## Computed change in volume per atom, density of states near the Fermi level and distance to the site's neighbours: point defects in crystals that contain nickel

Using VASP with PBEsol, we computed change in volume per atom, density of states near the Fermi level and distance to the site's neighbours for 17 point defects in crystals that contain nickel. The values follow.

```
crystal      crystal structure                                           defect  change in volume (%)  DOS within 0.4 eV of the Fermi level (states/eV per atom)  mean distance to neighbours (Å)
Co2NiS4                 spinel                                          6.25% P                 -0.08                                                       0.54                           2.2110
NiCuSi            half-Heusler                       Ag-doped, cell of 24 atoms                  2.04                                                       0.48                           2.4154
MnFeNi                    P3m1                                         11.1% Cr                  0.42                                                       1.37                           2.4309
MgGaNi2                Heusler                       Mn-doped, cell of 32 atoms                 -0.81                                                       0.58                           2.4551
TiNiSi4                 P4/mmm                       Pt-doped, cell of 24 atoms                  2.33                                                       0.33                           2.4579
NiAs2                     Pnnm                       Pd-doped, cell of 24 atoms                  1.96                                                       0.37                           2.4686
CaNi4Si2Pb               P-6m2                       Cu-doped, cell of 32 atoms                  0.42                                                       0.58                           2.4760
NbAl5Ni2                I4/mmm                       Co-doped, cell of 32 atoms                 -0.23                                                       0.32                           2.5553
CoNi2PtSi4              P2_1/m                                         6.25% Zn                  0.26                                                       0.30                           2.5614
AlNiCu                    P3m1                                         11.1% Ge                  0.19                                                       0.58                           2.5861
NiSi2                 fluorite                       Bi-doped, cell of 48 atoms                  5.33                                                       0.37                           2.7314
Al4NiCuW2               P4/mmm                                           25% Nb                  1.28                                                       0.72                           2.7430
YNi4B                   P6/mmm                                         16.7% Sc                 -0.94                                                       0.56                           2.8104
NiCu3Ag2Sn2               Amm2                                           25% Bi                  2.65                                                       0.38                           2.8935
NiAg2Sn                 P4/nmm                                         6.25% Cd                  0.68                                                       0.43                           2.9032
ScNi                    P4/mmm  6.25% Pt, +3% biaxial strain in the (001) plane                  0.43                                                       0.72                           2.9425
KNi2Se2                 I4/mmm                       Na-doped, cell of 25 atoms                 -1.65                                                       1.03                           3.5725
```

The distance to the site's neighbours and the density of states near the Fermi level show no clear relation in this table. With 3.5725 Å, Na-doped KNi2Se2 tops the table in distance to the site's neighbours. At the bottom is Co2NiS4 with 6.25% P, with 2.2110 Å. With almost equal distances to the site's neighbours of 2.4154 Å and 2.4309 Å, Ag-doped NiCuSi and MnFeNi with 11.1% Cr still differ clearly in density of states near the Fermi level: 0.48 states/eV per atom against 1.37 states/eV per atom.